For 16 films with (111) faces, the mean nearest-neighbour distance, work function and surface energy given here were calculated with PBEsol, using VASP 6.6.1.

```
crystal     crystal structure    film  mean nearest-neighbour distance (Å)  work function (eV)  surface energy (J/m²)
Mg3Sc(111)         Cu3Au type  10.3 Å                                3.072                3.71                  0.939
MgZr3(111)         Cu3Au type  10.2 Å                                2.999                4.08                  1.604
Cd3Au(111)         Cu3Au type   9.8 Å                                2.935                4.44                  0.534
HfAl3(111)         Cu3Au type  21.1 Å                                2.831                4.43                  1.150
TiAg3(111)         Cu3Au type   9.4 Å                                2.801                4.36                  1.075
HgPt3(111)         Cu3Au type   9.2 Å                                2.772                5.28                  1.260
Pt(111)                   fcc  15.9 Å                                2.762                5.80                  1.884
Cd3Ni(111)         Cu3Au type   4.7 Å                                2.695                4.27                  0.753
Au(111)                   bcc   3.7 Å                                2.677                5.20                  1.325
Ir3Mo(111)         Cu3Au type  11.1 Å                                2.651                5.44                  2.632
TiPt3(111)         Cu3Au type   9.0 Å                                2.626                5.36                  2.006
W(111)                    bcc   7.3 Å                                2.586                4.37                  4.048
Nb(111)                   bcc   3.8 Å                                2.543                3.92                  2.712
NiCu3(111)         Cu3Au type   6.1 Å                                2.477                5.06                  1.798
Ni3Si(111)         Cu3Au type   4.0 Å                                2.391                5.04                  2.170
Fe(111)                   bcc   5.6 Å                                2.345                4.11                  3.245
```

In general, the surface energy tends to be lower where the mean nearest-neighbour distance is larger, though not in every case. For MgZr3(111) (mean nearest-neighbour distance 2.999 Å, surface energy 1.604 J/m²) and Cd3Ni(111) (mean nearest-neighbour distance 2.695 Å, surface energy 0.753 J/m²), the tendency fails: the larger mean nearest-neighbour distance belongs to MgZr3(111), yet its surface energy is higher. A further case of this kind is Ir3Mo(111) compared with NiCu3(111). Although Ir3Mo(111) has the larger mean nearest-neighbour distance of the two, at 2.651 Å against 2.477 Å, its surface energy is higher, at 2.632 J/m² against 1.798 J/m². The surface energy is highest for W(111) and lowest for Cd3Au(111), with values of 4.048 J/m² and 0.534 J/m².